### Distance to the site's neighbours and change in volume per atom across gallium-doped crystals that contain oxygen

This entry collects the distance to the site's neighbours and change in volume per atom of 13 gallium-doped crystals that contain oxygen. All values come from SevenNet-0 calculations run in SevenNet.

```
crystal     crystal structure                                                              defect  mean distance to neighbours (Å)  change in volume (%)
CaZn2O3                  P3m1                                          Ga-doped, cell of 24 atoms                           1.9305                   1.0
Sr2RuSnO6                I4/m                                          Ga-doped, cell of 40 atoms                           2.0281                  -0.7
In2O3                    R-3c                                          Ga-doped, cell of 30 atoms                           2.0812                  -2.1
Al2O3                    R-3c                                          Ga-doped, cell of 40 atoms                           1.9963                   0.9
Ba2ZrTiO6                Amm2                                          Ga-doped, cell of 40 atoms                           1.9362                   0.0
CoPtO2                   R-3m                                          Ga-doped, cell of 28 atoms                           1.9214                  -0.4
AlCuO2               P6_3/mmc  Ga-doped, −1% biaxial strain in the (0001) plane, cell of 32 atoms                           1.9654                   0.5
GeO2                 P4_2/mnm                                          Ga-doped, cell of 24 atoms                           1.9797                   1.8
BiFeO3                    R3c                                          Ga-doped, cell of 40 atoms                           2.0437                  -0.7
Bi2SiO5                Cmc2_1                                          Ga-doped, cell of 32 atoms                           1.8559                   2.6
Ba2SrSn3O9             P4/mmm                                          Ga-doped, cell of 30 atoms                           2.0293                  -1.5
GeFe2O4                spinel                                          Ga-doped, cell of 28 atoms                           1.8859                  -0.7
HfSiO4                  F-43m                                          Ga-doped, cell of 24 atoms                           1.8255                   5.0
```

The largest distance to the site's neighbours in the set belongs to Ga-doped In2O3 (2.0812 Å), and the smallest belongs to Ga-doped HfSiO4 (1.8255 Å). Sorting the table by distance to the site's neighbours shows the change in volume per atom changing in the opposite direction in most cases, if not in all. Compare Ga-doped Al2O3 with Ga-doped GeFe2O4. The former has the larger distance to the site's neighbours, 1.9963 Å against 1.8859 Å, but its change in volume per atom is larger, 0.9 % against -0.7 %.